### Results for films that contain cobalt: work function and net spin moment per atom

For 18 films that contain cobalt, the work function and net spin moment per atom were calculated with VASP 6.6.1 at the r2SCAN level. The results are given in the table. Structural relaxation had been performed with PBEsol before the calculations reported here.

| crystal | crystal structure | film | work function (eV) | net moment per atom (μB) |
|---|---|---|---|---|
| Mn2Fe2Co(100) | C2/m | 11.5 Å | 4.104 | 2.40 |
| FeCo(001) | P2/c | 8.0 Å | 4.345 | 2.37 |
| Mn2CoPd(110) | P4/mmm | 4.1 Å | 4.390 | 2.48 |
| CoPd(100) | Pmmn | 5.3 Å | 4.428 | 1.22 |
| FeCoPt(100) | Imm2 | 5.3 Å | 4.515 | 1.82 |
| Co2Ni(110) | I4/mmm | 6.9 Å | 4.535 | 1.49 |
| MnCo(110) | CsCl type | 7.9 Å | 4.537 | 2.30 |
| CoNi4(001) | C2/m | 5.2 Å | 4.564 | 0.97 |
| CoNi(110) | P4/mmm | 8.6 Å | 4.649 | 1.31 |
| Al2CoRu(110) | P4/mmm | 4.1 Å | 4.687 | 0.36 |
| CoNi2(0001) | P-3m1 | 12.0 Å | 4.722 | 1.12 |
| Fe2CoPt(001) | Cmcm | 8.1 Å | 4.825 | 2.07 |
| Fe2CoNi(001) | Cmcm | 8.1 Å | 4.848 | 2.10 |
| CoNiCu(110) | Imm2 | 10.1 Å | 4.886 | 0.82 |
| CoNiCu2(110) | Pmmm | 8.1 Å | 4.902 | 0.60 |
| Fe3Co(010) | Immm | 7.9 Å | 4.905 | 2.53 |
| Fe2Co(001) | Fmmm | 5.9 Å | 4.910 | 2.48 |
| Co3Pt(111) | Cu3Au type | 6.2 Å | 5.018 | 1.56 |

No clear relation between the work function and the net spin moment per atom is apparent in this table. For the 3 entries that contain manganese, the work function averages 4.344 eV. The remaining entries average 4.716 eV.